# Table of mean nearest-neighbour distance and surface energy for films with (001) faces that contain palladium

Each of the 15 films with (001) faces that contain palladium in this table has its mean nearest-neighbour distance and surface energy given, calculated with EAM in LAMMPS 22 Jul 2025.

| crystal | crystal structure | film | mean nearest-neighbour distance (Å) | surface energy (J/m²) |
|---|---|---|---|---|
| Pd2Pt3(001) | C2/m | 8.7 Å | 2.706 | 2.033 |
| FeCo2Pd2(001) | C2/m | 10.4 Å | 2.511 | 1.925 |
| Ni3Pd2(001) | C2/m | 10.9 Å | 2.515 | 1.761 |
| Pd3Pt2(001) | Immm | 20.9 Å | 2.708 | 1.759 |
| NiPd(001) | Pmmn | 16.2 Å | 2.554 | 1.757 |
| Fe2CoPd(001) | Cmcm | 6.1 Å | 2.472 | 1.647 |
| Pd(001) | fcc | 13.7 Å | 2.725 | 1.628 |
| Ni2Pd(001) | C2/c | 8.4 Å | 2.534 | 1.560 |
| NiPd3(001) | C2/c | 8.8 Å | 2.628 | 1.521 |
| AuPd2(001) | Cmcm | 7.9 Å | 2.731 | 1.415 |
| Pd2Pt(001) | I4/mmm | 17.8 Å | 2.733 | 1.390 |
| AuPd(001) | P2/m | 11.5 Å | 2.762 | 1.185 |
| Au4Pd(001) | C2/m | 12.0 Å | 2.761 | 1.138 |
| Ag2Pd(001) | Immm | 17.3 Å | 2.801 | 1.134 |
| Au2Pd(001) | I4/mmm | 11.8 Å | 2.779 | 1.113 |

Crystals with a higher surface energy mostly have a smaller mean nearest-neighbour distance. Pd2Pt3(001) and Fe2CoPd(001) go against this. Pd2Pt3(001) has the higher surface energy, 2.033 J/m² to 1.647 J/m², while its mean nearest-neighbour distance of 2.706 Å is larger than the 2.472 Å of Fe2CoPd(001). Pd3Pt2(001) against Ni2Pd(001) is another exception. Pd3Pt2(001) has the higher surface energy, 1.759 J/m² against 1.560 J/m², yet its mean nearest-neighbour distance is larger: 2.708 Å against 2.534 Å. If we group by whether the crystals contain gold, the 4 that do average 1.213 J/m² in surface energy, and the others 1.647 J/m². The surface energy ranges from 1.113 J/m² for Au2Pd(001) up to 2.033 J/m² for Pd2Pt3(001).